Point defects in crystals that contain selenium: maximum gap near the Fermi level and substitution energy

We use GPAW 26.7.0 with r2SCAN+D3(BJ) to calculate the maximum gap near the Fermi level and substitution energy of 8 point defects in crystals that contain selenium. The table shows the results.

| crystal | crystal structure | defect | max. gap near the Fermi level (eV) | substitution energy (eV) |
|---|---|---|---|---|
| ZrSnSeS3 | P3m1 | I-doped, cell of 24 atoms | 0.83 | 0.302 |
| SnSe2 | CdI2 type | Ir-doped, cell of 27 atoms | 0.81 | 0.195 |
| HfSnSe4 | P-3m1 | I-doped, cell of 24 atoms | 0.75 | 0.513 |
| MoSe2 | P6_3/mmc | Hf-doped, cell of 24 atoms | 0.54 | −0.600 |
| Se | P3_121 | I-doped, cell of 27 atoms | 0.54 | 0.906 |
| Sn3Se4S2 | P3m1 | Bi-doped, cell of 36 atoms | 0.45 | 1.137 |
| Sb2TeSe2 | R3m | Bi-doped, cell of 35 atoms | 0.44 | 0.649 |
| GaIn3Te2Se2 | P3m1 | Sb-doped, cell of 32 atoms | 0.24 | 1.477 |

I-doped ZrSnSeS3 has the largest maximum gap near the Fermi level in the table (0.83 eV), and Sb-doped GaIn3Te2Se2 has the smallest maximum gap near the Fermi level (0.24 eV). As a rule, the table shows a smaller maximum gap near the Fermi level for crystals whose substitution energy is higher. I-doped ZrSnSeS3 does not follow this trend. Its substitution energy is higher than that of Hf-doped MoSe2 (0.302 eV against −0.600 eV), but its maximum gap near the Fermi level is larger (0.83 eV against 0.54 eV). Each defect is neutral, and its energy refers to exchange of atoms with the pure elements.